Distance to the site's neighbours and change in volume per atom in point defects in crystals that contain cobalt, computed values

Calculated values only: distance to the site's neighbours and change in volume per atom of 17 point defects in crystals that contain cobalt, obtained with MACE at the MACE-MPA-0 level.

| crystal | crystal structure | defect | mean distance to neighbours (Å) | change in volume (%) |
|---|---|---|---|---|
| Zr3Co2Ni2Si5 | Pmm2 | Ru-doped, cell of 24 atoms | 2.569 | 1.4 |
| Co2Mo | cubic Laves | Cu-doped, cell of 24 atoms | 2.359 | 0.7 |
| ZrTiCoSi2 | I-4m2 | Nb-doped, cell of 25 atoms | 3.065 | −1.1 |
| ZrCoSb | half-Heusler | Te-doped, cell of 24 atoms | 2.621 | −0.4 |
| VCo2Si6 | P-3m1 | Sn-doped, cell of 36 atoms | 2.712 | 1.7 |
| Zr6In2Co | P-62m | 16.7% Mg | 3.119 | −0.1 |
| CoTe2 | Pnnm | Cu-doped, cell of 24 atoms | 2.691 | 2.0 |
| Co | hcp | 6.25% Fe, −3% biaxial strain in the (0001) plane | 2.461 | 0.5 |
| CoSi | CsCl type | 12.5% In | 2.632 | 10.7 |
| CoNiPt2Si4 | Pm | Al-doped, cell of 32 atoms | 2.597 | 1.7 |
| Al2CoRh | P4/mmm | Mn-doped, cell of 32 atoms | 2.532 | −0.4 |
| Fe3Co5Pt8 | Amm2 | 10% Mn | 2.704 | 0.6 |
| FeCo | CsCl type | 6.25% Ru | 2.523 | 0.9 |
| Co3Cu3Pt2 | P4mm | 12.5% Ir | 2.618 | −0.3 |
| CoBi3 | Pnma | 8.33% In | 2.730 | −0.6 |
| CoNiCu | P3m1 | 25% Fe | 2.525 | 1.1 |
| FeCo2NiB2 | Cm | Cr-doped, cell of 36 atoms | 2.476 | −0.1 |

The change in volume per atom and the distance to the site's neighbours do not follow each other in any clear way here. Splitting the table, the 4 crystals that contain zirconium give a mean distance to the site's neighbours of 2.844 Å, and the remaining ones 2.582 Å.